Below are calculated values for 13 crystals of space group I4/m that contain oxygen. The table gives the electronic permittivity, density, band gap and lattice parameter a, computed with PBEsol in VASP.

| crystal | electronic relative permittivity | density (g/cm³) | band gap (eV) | a (Å) |
|---|---|---|---|---|
| Ba2NbBiO6 | 6.05 | 7.2 | 2.19 | 5.982 |
| Sr2ZnMoO6 | 5.34 | 5.8 | 2.19 | 5.543 |
| Sr2ZnWO6 | 4.83 | 7.0 | 2.98 | 5.561 |
| Ca2TiSnO6 | 4.98 | 4.8 | 3.15 | 5.459 |
| Mg2ZrTiO6 | 5.46 | 4.2 | 2.53 | 5.410 |
| Sr2NbBiO6 | 5.93 | 6.5 | 2.11 | 5.845 |
| Sr2HfTiO6 | 5.25 | 6.6 | 2.72 | 5.600 |
| Sr2ScVO6 | 6.55 | 5.1 | 1.41 | 5.525 |
| Ca2ZnWO6 | 4.96 | 6.0 | 2.96 | 5.451 |
| La2ScAlO6 | 5.04 | 6.2 | 3.45 | 5.494 |
| Sr2CaMoO6 | 4.81 | 5.0 | 2.31 | 5.715 |
| TiSnPb2O6 | 7.14 | 8.8 | 2.27 | 5.617 |
| Sr2TiPbO6 | 5.82 | 6.6 | 1.72 | 5.659 |

- The highest electronic permittivity belongs to TiSnPb2O6, at 7.14. The lowest belongs to Sr2CaMoO6, at 4.81.
- Crystals with a higher electronic permittivity mostly have a smaller band gap.
- La2ScAlO6 and Sr2CaMoO6 break the tendency. With 5.04, La2ScAlO6 has a higher electronic permittivity than Sr2CaMoO6, which has 4.81. Yet the band gap of La2ScAlO6, 3.45 eV, is larger than that of Sr2CaMoO6, 2.31 eV.
- TiSnPb2O6 and Sr2TiPbO6 also break the trend. TiSnPb2O6 has the higher electronic permittivity (7.14 against 5.82), but its band gap is larger (2.27 eV against 1.72 eV).
- Of the crystals in the table, 3 contain calcium. They average 4.92 in electronic permittivity. The remaining crystals average 5.74.